# Calculated densities of states near the Fermi level of crystals of space group P-6m2

For 9 crystals of space group P-6m2, the densities of states near the Fermi level were calculated with optB88-vdW using VASP 6.6.1, and the values are given below. Before the values were calculated, the structures were relaxed with PBE. The mean atomic mass in the table is not a result of the calculations but follows from the formula.

```
crystal     mean atomic mass (u)  DOS within 0.2 eV of the Fermi level (states/eV per atom)
TaNbN2                        75                                                      0.191
ZnCo4Pb                       85                                                      1.698
BaSrV2O6                      42                                                      0.483
Rb2HfCdSe4                    97                                                      0.576
Ca3TiAs2C                     47                                                      0.587
HfVN2                         64                                                      0.474
V3Fe3Sn2                      70                                                      0.836
ZrHfN2                        74                                                      0.269
ZnPd4Pb                      116                                                      0.393
```

The values show no evident connection between the density of states near the Fermi level and the mean atomic mass. For ZnCo4Pb a density of states near the Fermi level of 1.698 states/eV per atom was obtained, the highest in the set, and for TaNbN2 one of 0.191 states/eV per atom, the lowest. For Rb2HfCdSe4 and Ca3TiAs2C, the densities of states near the Fermi level of 0.576 states/eV per atom and 0.587 states/eV per atom are close, whereas the mean atomic masses, 97 u and 47 u, are not. Averaged over the 3 crystals that contain nitrogen, the density of states near the Fermi level is 0.311 states/eV per atom, while the remaining crystals average 0.762 states/eV per atom.